Using the unnamed code with r2SCAN+SOC, we computed the densities of states near the Fermi level of 7 crystals of space group P-6m2. The table summarizes the results. Structural relaxation was done separately, with PBE+D3(BJ). No calculation is needed for the mean atomic mass, which the formula fixes.

| crystal | mean atomic mass (u) | DOS within 0.2 eV of the Fermi level (states/eV per atom) |
|---|---|---|
| ScNbS4 | 44.35 | 0.600 |
| NbMoS4 | 52.85 | 0.415 |
| ZrReS4 | 67.61 | 0.541 |
| ScNbSe4 | 75.62 | 0.991 |
| YPTe2Se2 | 88.84 | 0.385 |
| YAsTe2Se2 | 96.16 | 0.567 |
| ScNbTe4 | 108.04 | 0.900 |

- In this set, the density of states near the Fermi level is highest for ScNbSe4 (0.991 states/eV per atom) and lowest for YPTe2Se2 (0.385 states/eV per atom).
- No clear link between density of states near the Fermi level and mean atomic mass appears in these data.
- Taken as a group, the 3 crystals that contain scandium have a mean density of states near the Fermi level of 0.830 states/eV per atom, while the others have one of 0.477 states/eV per atom.